Here we have 16 crystals of space group C2/m that contain oxygen, and for each one the formation energy, band gap and effective hole mass were calculated with r2SCAN, using the unnamed plane-wave code.

| crystal | formation energy (eV/atom) | band gap (eV) | hole mass (mₑ) |
|---|---|---|---|
| TlAu7O4 | -0.080 | 1.037 | 0.4 |
| NaAu7O4 | -0.204 | 0.916 | 0.4 |
| InCu7O4 | -0.494 | 0.508 | 1.5 |
| TlCu7O4 | -0.503 | 0.767 | 0.5 |
| Li3Ag5O4 | -0.782 | 1.109 | 0.9 |
| Bi4PIO4 | -0.892 | 0.750 | 0.7 |
| Zn2Sn5O7 | -1.129 | 0.678 | 0.3 |
| Al2GaInCu4O8 | -1.801 | 1.574 | 1.1 |
| La2GaAg3O6 | -1.956 | 2.355 | 1.5 |
| SiGeSn2O8 | -2.022 | 2.475 | 1.4 |
| Mg4Zn3O7 | -2.359 | 2.964 | 1.4 |
| Mg2TiGeO6 | -2.663 | 2.684 | 1.0 |
| MgNb2O6 | -2.921 | 4.394 | 2.4 |
| TiSi3O8 | -2.926 | 2.209 | 1.5 |
| Ce3TiO8 | -3.453 | 1.995 | 2.5 |
| ThTi2O6 | -3.621 | 3.438 | 1.3 |

MgNb2O6 comes out with the largest band gap in the table, 4.394 eV, while InCu7O4 has the smallest, 0.508 eV. If you sort by formation energy, the band gaps tend to drop as you go, so a higher formation energy mostly goes with a smaller band gap. The tendency does not hold for every pair. TlAu7O4 has the higher formation energy (-0.080 eV/atom against -1.129 eV/atom for Zn2Sn5O7), yet its band gap of 1.037 eV is larger than that of Zn2Sn5O7, at 0.678 eV.